Table 1 gives calculated values of density and Poisson's ratio for 16 crystals of two elements. The calculations used SevenNet-0 and were run in SevenNet. The column of mean atomic masses is derived from the formulas, not from the calculations.

\begin{tabular}{lrrrr}
\hline
crystal & structure & density (g/cm³) & mean atomic mass (u) & Poisson's ratio \\
\hline
SiO2 & Pna2\_1 & 2.13 & 20.03 & -0.040 \\
Si7C & P-4m2 & 2.51 & 26.08 & 0.316 \\
TiO2 & Pa-3 & 4.57 & 26.62 & 0.314 \\
Si7Ge & P-4m2 & 2.69 & 33.65 & 0.284 \\
Zn3O4 & Fd-3m & 5.51 & 37.16 & 0.407 \\
GaFe3 & Cu3Au type & 8.05 & 59.31 & 0.354 \\
RbCl & rock salt & 2.66 & 60.46 & 0.258 \\
CoCu & WC type & 8.89 & 61.24 & 0.349 \\
NiGe2 & fluorite & 7.13 & 67.98 & 0.419 \\
Co3Rh & Cu3Au type & 10.01 & 69.93 & 0.341 \\
GaAs & NiAs type & 6.07 & 72.32 & 0.459 \\
Cr5W2 & C2/m & 11.40 & 89.67 & 0.446 \\
CoW & WC type & 15.09 & 121.39 & 0.412 \\
LaIn & CsCl type & 6.79 & 126.86 & 0.443 \\
PdPt3 & Cu3Au type & 18.36 & 172.91 & 0.394 \\
Hf3Au4 & R-3 & 16.16 & 189.05 & 0.441 \\
\hline
\end{tabular}

At 0.459, the Poisson's ratio of GaAs is the highest in the set. At -0.040, that of SiO2 is the lowest. Crystals with a higher Poisson's ratio tend to have a higher mean atomic mass.

The trend does not hold for Zn3O4 relative to Co3Rh. The Poisson's ratio is higher for Zn3O4 (0.407) than for Co3Rh (0.341). The mean atomic mass of Zn3O4 (37.16 u) is nonetheless lower than that of Co3Rh (69.93 u). Crystals that contain silicon number 3 in this table. Their mean Poisson's ratio is 0.187, compared with 0.387 for the others.